## Values of maximum shift of a host atom, defect formation energy and outward shift of the neighbours for point defects in crystals that contain scandium

The maximum shift of a host atom, defect formation energy and outward shift of the neighbours shown here for 10 point defects in crystals that contain scandium come from MACE-MPA-0 calculations run in MACE.

| crystal | crystal structure | defect | max. shift of a host atom (Å) | defect formation energy (eV) | mean outward shift of neighbours (Å) |
|---|---|---|---|---|---|
| Sc2InN3 | Immm | N vacancy (site 1 of 2), +2.4% biaxial strain in the (001) plane, cell of 29 atoms | 0.2 | 2.335 | 0.07 |
| SrSc2ZrO6 | Pmc2_1 | O vacancy (site 4 of 4), cell of 39 atoms | 0.2 | 5.512 | 0.12 |
| ScBiSO2 | P-6m2 | Sc vacancy, cell of 29 atoms | 0.5 | 8.434 | 0.41 |
| Sc2AlN3 | Cmcm | Sc vacancy (site 1 of 2), cell of 23 atoms | 0.3 | 8.066 | 0.09 |
| YSc2In2N5 | R3m | Sc-on-In antisite (site 1 of 2), cell of 30 atoms | 0.1 | -4.436 | -0.04 |
| ScAlInN3 | P3m1 | Al vacancy, cell of 23 atoms | 0.2 | 5.894 | 0.16 |
| Y3Sc4InN8 | Pm | Y vacancy (site 3 of 3), cell of 31 atoms | 0.2 | 7.082 | 0.11 |
| Sc2PBr3 | P4/mmm | Sc vacancy, cell of 23 atoms | 0.2 | 3.619 | 0.08 |
| ScAsO4 | I4_1/amd | O vacancy, cell of 35 atoms | 0.4 | 2.204 | -0.25 |
| Sc3AlN4 | C2/m | N vacancy (next to 1 Al and 5 Sc), cell of 31 atoms | 0.2 | 3.386 | 0.10 |

On the whole, a higher defect formation energy goes along with a larger outward shift of the neighbours in this table. The Sc vacancy in Sc2AlN3 doesn't follow this tendency: its defect formation energy is higher than that of the O vacancy in SrSc2ZrO6 (8.066 eV against 5.512 eV), yet its outward shift of the neighbours is smaller (0.09 Å against 0.12 Å). The largest outward shift of the neighbours in the table belongs to the Sc vacancy in ScBiSO2, at 0.41 Å, and the smallest outward shift of the neighbours belongs to the O vacancy in ScAsO4, at -0.25 Å.